Crystals that contain gallium: density and band gap

Given below are density and band gap of 11 crystals that contain gallium, as calculated with r2SCAN+rVV10+SOC using the unnamed plane-wave code.

```
crystal            density (g/cm³)  band gap (eV)
AlGa2N3 (Imm2)                5.25            3.0
Ga3InTe4 (P3m1)               5.48            0.5
Mg2GaAgS4 (I-42m)             3.37            2.6
Ga3InS4 (P3m1)                4.15            1.7
Ga3InSe4 (P3m1)               5.18            1.1
LiMg2GaS4 (I-42m)             2.48            3.8
KMg2GaS4 (I-42m)              2.61            3.3
YSc2Ga2N5 (Imm2)              5.69            1.2
Mg2GaAuS4 (I-42m)             4.27            1.8
La2GaIn (P4/mmm)              6.76            0.0
GaInAg2 (P4/mmm)              9.04            0.0
```

The band gap decreases at each step down the group: Ga3InS4 1.7 eV, Ga3InSe4 1.1 eV, Ga3InTe4 0.5 eV. A higher density mostly goes with a smaller band gap here. Compare AlGa2N3 (density 5.25 g/cm³, band gap 3.0 eV) with Ga3InS4 (density 4.15 g/cm³, band gap 1.7 eV). AlGa2N3 has the higher density, yet the larger band gap. The mean band gap is 0.7 eV for the 5 crystals that contain indium and 2.6 eV for all others.